### Shear modulus and elastic constant C44 calculated for crystals of three elements

The shear modulus and elastic constant C44 shown here were obtained from PET-OMAD-S calculations in UPET for 14 crystals of three elements.

| crystal | structure | shear modulus (GPa) | C44 (GPa) |
|---|---|---|---|
| LiBi6Se8 | R-3 | 13 | 9.8 |
| Cu3SbTe4 | I-42m | 17 | 23.9 |
| Mg2CdPt | P6_3/mmc | 20 | 17.8 |
| InAu2Pd | P3m1 | 25 | 48.4 |
| AlGa3Sb4 | P-4m2 | 27 | 35.6 |
| In2BP3 | P3m1 | 31 | 29.4 |
| Al4P3N | P-43m | 52 | 66.9 |
| Al3AsN2 | I-4m2 | 53 | 85.0 |
| LaNi2Si2 | I4/mmm | 58 | 82.0 |
| VMoN2 | R-3m | 82 | 129.0 |
| HfV4Si3 | I4/mcm | 97 | 72.0 |
| ZrAlC2 | P4/mmm | 105 | 72.5 |
| TaVC2 | P-6 | 115 | 114.1 |
| HfTi3N4 | Pm-3m | 154 | 115.8 |

HfTi3N4 came out with the highest shear modulus, 154 GPa, and LiBi6Se8 with the lowest shear modulus, 13 GPa. When the crystals were compared, those with a higher shear modulus mostly also had a higher elastic constant C44. This did not hold for HfV4Si3 and Al3AsN2. The shear modulus of HfV4Si3 was higher, 97 GPa against 53 GPa, yet its elastic constant C44 was lower, 72.0 GPa against 85.0 GPa. The 3 crystals that contain vanadium had a mean shear modulus of 98 GPa, while the mean for the remaining crystals was 50 GPa.